For 10 crystals that contain sulfur, the formation energy, mean nearest-neighbour distance, minimum direct gap and density were calculated with r2SCAN+rVV10 using the unnamed code, and the results are collected in the following table.

<table>
<tr><th>crystal</th><th>structure</th><th>formation energy (eV/atom)</th><th>mean nearest-neighbour distance (Å)</th><th>minimum direct gap (eV)</th><th>density (g/cm³)</th></tr>
<tr><td>W3Te5S</td><td>Cm</td><td>-0.213</td><td>2.582</td><td>1.14</td><td>9.081</td></tr>
<tr><td>Ge2SeS</td><td>Pm</td><td>-0.269</td><td>2.465</td><td>1.16</td><td>4.729</td></tr>
<tr><td>GaTlSeS</td><td>P-6m2</td><td>-0.450</td><td>2.532</td><td>0.70</td><td>6.175</td></tr>
<tr><td>Pb4TeSeS2</td><td>Pm</td><td>-0.609</td><td>2.886</td><td>0.57</td><td>7.700</td></tr>
<tr><td>InAgS2</td><td>Pna2_1</td><td>-0.611</td><td>2.483</td><td>0.93</td><td>4.906</td></tr>
<tr><td>AlAgS2</td><td>P3m1</td><td>-0.905</td><td>2.404</td><td>2.40</td><td>4.556</td></tr>
<tr><td>MgPbS2</td><td>I4/mcm</td><td>-1.064</td><td>2.640</td><td>0.30</td><td>5.678</td></tr>
<tr><td>ZnSO4</td><td>F-43m</td><td>-1.491</td><td>1.538</td><td>5.24</td><td>2.280</td></tr>
<tr><td>Hf4Se3S5</td><td>Cm</td><td>-1.754</td><td>2.568</td><td>1.24</td><td>6.519</td></tr>
<tr><td>CsY2CuS4</td><td>Cmcm</td><td>-1.995</td><td>2.608</td><td>1.24</td><td>4.358</td></tr>
</table>

- In general, the minimum direct gap is smaller where the mean nearest-neighbour distance is larger, with some exceptions.
- A case that does not fit is that of CsY2CuS4 and InAgS2. The mean nearest-neighbour distance is 2.608 Å for CsY2CuS4 and 2.483 Å for InAgS2, and the minimum direct gap is 1.24 eV and 0.93 eV, so the crystal with the larger mean nearest-neighbour distance here has the larger minimum direct gap.
- The same kind of departure appears when W3Te5S is compared with GaTlSeS. At 2.582 Å, the mean nearest-neighbour distance of W3Te5S is larger than that of GaTlSeS, which is 2.532 Å, but the minimum direct gap of W3Te5S, at 1.14 eV, is larger than the value of 0.70 eV for GaTlSeS.
- In this set, Pb4TeSeS2 stands at the top in mean nearest-neighbour distance, with 2.886 Å, and ZnSO4 at the bottom, with 1.538 Å.